# Films that contain tantalum: surface energy, density of states near the Fermi level and work function

We look at the surface energy, density of states near the Fermi level and work function of 7 films that contain tantalum. The numbers are calculated, not measured. The method is r2SCAN+rVV10, and the program is the unnamed code.

| crystal | crystal structure | film | surface energy (J/m²) | DOS within 0.2 eV of the Fermi level (states/eV per atom) | work function (eV) |
|---|---|---|---|---|---|
| Zr2TaSiC4(11-20) | P3m1 | 8.5 Å | 1.769 | 0.259 | 3.25 |
| Ta2BP(11-20) | R-3m | 5.0 Å | 2.844 | 0.526 | 4.60 |
| Ta2Ni3(110) | P4/nmm | 6.6 Å | 2.711 | 0.610 | 4.77 |
| TaWC(11-20) | P3m1 | 7.7 Å | 3.998 | 0.638 | 4.02 |
| Hf2TaSi2(100) | P4/mbm | 6.8 Å | 3.035 | 0.760 | 4.01 |
| TaWMo(100) | I4mm | 7.9 Å | 4.232 | 1.014 | 4.16 |
| Ta3WMo2(110) | P4/mmm | 4.5 Å | 3.297 | 1.125 | 4.70 |

The density of states near the Fermi level is highest for Ta3WMo2(110) (1.125 states/eV per atom). It is lowest for Zr2TaSiC4(11-20) (0.259 states/eV per atom). The density of states near the Fermi level and the surface energy tend to go together. A higher density of states near the Fermi level mostly comes with a higher surface energy. Ta2Ni3(110) and Ta2BP(11-20) do not fit the tendency. Ta2Ni3(110) has a higher density of states near the Fermi level (0.610 states/eV per atom, against 0.526 states/eV per atom for Ta2BP(11-20)). Its surface energy is lower all the same (2.711 J/m², against 2.844 J/m²).